## The calculated maximum atomic spin moments of a set of crystals that contain nickel

Using PBE in GPAW, we calculated the maximum atomic spin moments of 11 crystals that contain nickel, and the results are collected in the table below. Mean atomic masses come straight from the formulae rather than from the calculations.

| crystal | structure | mean atomic mass (u) | max. spin moment of an atom (μB) |
|---|---|---|---|
| NiCu2Se3 | P-6m2 | 70.4 | 0.41 |
| Ni2Cu3Ir | P3m1 | 83.4 | 0.61 |
| Ba2VNiO6 | P4/mmm | 48.0 | 1.02 |
| NiO | zinc blende | 37.3 | 1.51 |
| Sr2NiWO6 | I4/m | 51.4 | 1.62 |
| TlNiF3 | cubic perovskite | 64.0 | 1.62 |
| Co2Ni2CuPd | P3m1 | 67.5 | 1.85 |
| FeNiB | Cm | 41.8 | 2.10 |
| Mn2CoNi | Pmmm | 56.9 | 2.41 |
| Fe7Ni | C2/m | 56.2 | 2.53 |
| FeCo2NiPt4 | P-4m2 | 126.6 | 2.91 |

Of all the crystals here, FeCo2NiPt4 has the largest maximum atomic spin moment, at 2.91 μB, and NiCu2Se3 the smallest maximum atomic spin moment, at 0.41 μB. In this table, the mean atomic mass does not rise or fall in any consistent way with the maximum atomic spin moment. Among the 3 crystals that contain iron, the mean maximum atomic spin moment comes to 2.51 μB, whereas the other crystals average 1.38 μB.